Calculated maximum gap near the Fermi level and change in volume per atom for caesium-doped crystals that contain oxygen

For 6 caesium-doped crystals that contain oxygen we calculated the maximum gap near the Fermi level and change in volume per atom with PBEsol in VASP 6.6.1, and the results are gathered in the table below.

```
crystal     crystal structure                      defect  max. gap near the Fermi level (eV)  change in volume (%)
K3Nb3B2O12               P31m  Cs-doped, cell of 40 atoms                                2.43                   0.7
Rb3CuO2                P2_1/c  Cs-doped, cell of 24 atoms                                1.52                   1.0
BaSrTiSnO6              F-43m  Cs-doped, cell of 40 atoms                                2.96                   1.2
Ba2SrTi3O9               Amm2  Cs-doped, cell of 30 atoms                                1.97                   3.1
K3NaS2O8                P-3m1  Cs-doped, cell of 42 atoms                                5.38                   3.3
K3SbO4                   P2/c  Cs-doped, cell of 32 atoms                                1.82                   3.9
```

No clear trend links the change in volume per atom to the maximum gap near the Fermi level in the data shown here. Cs-doped K3NaS2O8 shows the largest maximum gap near the Fermi level in this set, 5.38 eV, and Cs-doped Rb3CuO2 the smallest, 1.52 eV.